### Results for tellurium-doped crystals: substitution energy and change in volume per atom

The substitution energy and change in volume per atom of 7 tellurium-doped crystals were computed in the unnamed plane-wave code at the LDA level and are listed here.

```
crystal  crystal structure                      defect  substitution energy (eV)  change in volume (%)
Mg4P2Se             P4/mmm  Te-doped, cell of 28 atoms                     1.439                   2.3
Na3ClO               Pm-3m  Te-doped, cell of 40 atoms                     3.174                   2.0
NbPbS2            P6_3/mmc  Te-doped, cell of 32 atoms                     1.715                   1.9
W2Se3S                P3m1  Te-doped, cell of 24 atoms                     0.891                   1.8
Ti2Se3S               P3m1  Te-doped, cell of 24 atoms                     0.680                   1.8
Ga2BiAs                R3m  Te-doped, cell of 52 atoms                     0.222                   1.5
Hg2AsI                 R3m  Te-doped, cell of 28 atoms                     0.226                  -1.0
```

In most pairs, the crystal with the larger change in volume per atom also has the higher substitution energy. Te-doped Mg4P2Se and Te-doped Na3ClO run against this tendency: Te-doped Mg4P2Se has the larger change in volume per atom (2.3 % against 2.0 %), yet its substitution energy is lower, 1.439 eV against 3.174 eV. At 3.174 eV, the substitution energy of Te-doped Na3ClO is the highest in the set, and at 0.222 eV, that of Te-doped Ga2BiAs is the lowest. The defects are neutral. Their energies refer to atoms exchanged with the pure elements.